Below are 8 single layers with their ionisation energy, electron affinity and band gap, all computed with HSE06 using Quantum ESPRESSO 7.5. The calculations use structures relaxed previously with PBE.

```
crystal  ionisation energy (eV)  electron affinity (eV)  band gap (eV)
H3ClO                     8.931                    1.75          7.184
BN                        6.589                    0.95          5.641
MgI2                      7.396                    2.54          4.852
MnCl2                     7.893                    3.24          4.655
CrCl3                     8.389                    4.65          3.736
HgI2                      7.079                    4.82          2.256
Si5C3                     5.120                    3.13          1.986
ZrPtS4                    6.636                    5.00          1.635
```

H3ClO has the largest band gap in the table (7.184 eV), and ZrPtS4 has the smallest band gap (1.635 eV). A larger electron affinity generally goes with a smaller band gap here, though not in every case. An exception: CrCl3 has a larger electron affinity than Si5C3 (4.65 eV against 3.13 eV), yet its band gap is larger (3.736 eV against 1.986 eV). Crystals that contain chlorine (3 in the table) average 5.192 eV in band gap, while the others average 3.274 eV.